Computed band gaps across crystals that contain oxygen

This section collects band gaps for 10 crystals that contain oxygen. The values are results of MS2 calculations carried out with GPAW. These calculations start from structures that had previously been relaxed with r2SCAN. The mean atomic mass listed in the table is not a calculated result. It follows directly from the chemical formula.

| crystal | band gap (eV) | mean atomic mass (u) |
|---|---|---|
| CO2 (P6_422) | 7.1 | 14.7 |
| NaLiHf4Bi2O12 (Pm) | 3.5 | 67.7 |
| ScTaO4 (P-4m2) | 2.8 | 48.3 |
| YTaO4 (P-4m2) | 2.6 | 55.6 |
| LaTaO4 (P-4m2) | 2.3 | 64.0 |
| Zr2N2O (I4/mmm) | 1.9 | 45.3 |
| ZnSnO3 (R-3) | 1.7 | 46.4 |
| Cs2K3NaTeO2 (P-4m2) | 0.4 | 62.9 |
| FeO (rock salt) | 0.0 | 35.9 |
| TiBiO3 (R-3c) | 0.0 | 61.0 |

Each step down the group in the series ScTaO4 2.8 eV, YTaO4 2.6 eV, LaTaO4 2.3 eV brings a lower value of the band gap. In this table, the band gap and the mean atomic mass show no clear relation to each other.